This memo reports the mean nearest-neighbour distance and electronic permittivity of 8 crystals that contain fluorine. All values were calculated with PBE using VASP.

| crystal | structure | mean nearest-neighbour distance (Å) | electronic relative permittivity |
|---|---|---|---|
| Cs2CaHgF6 | Fm-3m | 2.481 | 2.5 |
| CaSnF6 | R-3 | 2.035 | 1.9 |
| BeF2 | P3_121 | 1.563 | 1.8 |
| MgAgF3 | cubic perovskite | 2.154 | 2.7 |
| CaMg3F8 | Pm-3m | 2.206 | 2.2 |
| SrF2 | fluorite | 2.539 | 2.2 |
| CsAgF2 | P4/mmm | 2.787 | 3.0 |
| BaSr3Cl4F4 | I4mm | 2.740 | 2.9 |

As a rule, though not without exceptions, the crystals with the larger mean nearest-neighbour distance are also those with the higher electronic permittivity. The tendency is not followed by SrF2 and MgAgF3. Here SrF2 has the larger mean nearest-neighbour distance, 2.539 Å compared with 2.154 Å, while its electronic permittivity of 2.2 is lower than the value of 2.7 for MgAgF3. The largest mean nearest-neighbour distance in the table belongs to CsAgF2 (2.787 Å). The smallest belongs to BeF2 (1.563 Å).